## Lattice parameter a and density of crystals of the Cu3Au type that contain gold

The following 7 crystals of the Cu3Au type that contain gold are listed with their lattice parameter a and density, as calculated in VASP 6.6.1 with LDA. Mean atomic masses are taken from the formulas, not from the calculations.

| crystal | a (Å) | mean atomic mass (u) | density (g/cm³) |
|---|---|---|---|
| InAu3 | 4.1236 | 176.43 | 16.71 |
| MgAu3 | 4.0434 | 153.80 | 15.45 |
| AgAu3 | 4.0394 | 174.69 | 17.61 |
| Ag3Au | 4.0134 | 130.15 | 13.37 |
| V3Au | 3.7925 | 87.45 | 10.65 |
| Fe3Au | 3.6605 | 91.13 | 12.34 |
| Ni3Au | 3.6068 | 93.26 | 13.20 |

Lattice parameter a ranges from 3.6068 Å for Ni3Au to 4.1236 Å for InAu3. In most cases, the larger the lattice parameter a, the higher the mean atomic mass. The tendency does not hold for V3Au and Ni3Au. Although the lattice parameter a of V3Au (3.7925 Å) is larger than that of Ni3Au (3.6068 Å), its mean atomic mass (87.45 u) is lower than that of Ni3Au (93.26 u).